# Table of static permittivity, band gap, mean nearest-neighbour distance and refractive index for crystals that contain zinc

For 10 crystals that contain zinc, the static permittivity, band gap, mean nearest-neighbour distance and refractive index were calculated with r2SCAN+D4 using the unnamed code, and the results are given below.

```
crystal            structure  static relative permittivity  band gap (eV)  mean nearest-neighbour distance (Å)  long-wavelength refractive index
MgZnF4                I4_1md                          6.23            5.5                                1.989                               1.5
ZnF2                P4_2/mnm                          7.48            4.3                                2.010                               1.6
RbZnF3      cubic perovskite                          7.34            4.7                                2.219                               1.5
Zn2AlAgS4              I-42m                          8.16            2.5                                2.306                               2.3
ZnS                 wurtzite                          8.28            2.8                                2.325                               2.3
ZnS              zinc blende                          8.40            2.8                                2.325                               2.3
Zn4SeS3                 P3m1                          8.61            2.2                                2.338                               2.4
CdZnS2                 P-4m2                          8.83            2.0                                2.389                               2.3
Zn2AlCuTe4             I-42m                         10.28            1.7                                2.596                               2.9
ZnCdTe2               Pmc2_1                         10.22            1.4                                2.685                               2.7
```

Across the table, the refractive index tends to be higher in crystals whose static permittivity is higher. CdZnS2 and Zn4SeS3 go against this tendency. The static permittivity of CdZnS2 is higher (8.83 against 8.61), yet its refractive index is lower: 2.3 against 2.4. The 3 crystals that contain fluorine have a mean refractive index of 1.5, the others one of 2.5.